**Crystals of space group C2/m: transverse speed of sound and shear modulus**

For 12 crystals of space group C2/m we list here the transverse speed of sound and shear modulus, which were obtained from calculations with PBE, carried out in VASP 6.6.1.

| crystal | transverse speed of sound (km/s) | shear modulus (GPa) |
|---|---|---|
| Mg3Sn2PbSe6 | 2.265 | 28 |
| YSc2In2N5 | 4.007 | 100 |
| Sc2AlInN4 | 4.683 | 119 |
| Pb6SeS5 | 1.990 | 29 |
| RbKLa2Te4 | 1.730 | 14 |
| Sc3AlIn2N6 | 4.400 | 110 |
| MgGeO3 | 3.969 | 67 |
| Mg3SbAs | 2.250 | 19 |
| Hf6C5 | 3.567 | 158 |
| ZnSiO3 | 3.551 | 60 |
| InCu7O4 | 1.166 | 8 |
| Hf2In2O7 | 1.945 | 26 |

Of the crystals listed, Hf6C5 has the highest shear modulus, 158 GPa, and InCu7O4 the lowest, at 8 GPa. A tendency can be seen between the two properties, in that a higher transverse speed of sound usually comes with a higher shear modulus.

A departure from this tendency is seen for YSc2In2N5 and Hf6C5. Of the two, YSc2In2N5 has the higher transverse speed of sound, 4.007 km/s compared with 3.567 km/s, whereas its shear modulus, 100 GPa, is lower than the 158 GPa of Hf6C5. Hf6C5, with a transverse speed of sound of 3.567 km/s, and ZnSiO3, with 3.551 km/s, are hardly to be told apart by this measure, but their shear moduli, 158 GPa and 60 GPa, are clearly different. Among the 3 crystals that contain nitrogen, the shear modulus is 110 GPa on average, while the remaining crystals give a mean of 45 GPa. These results do not establish that each crystal can be made, since calculations of this kind cannot show that. Some of the crystals exist only on paper.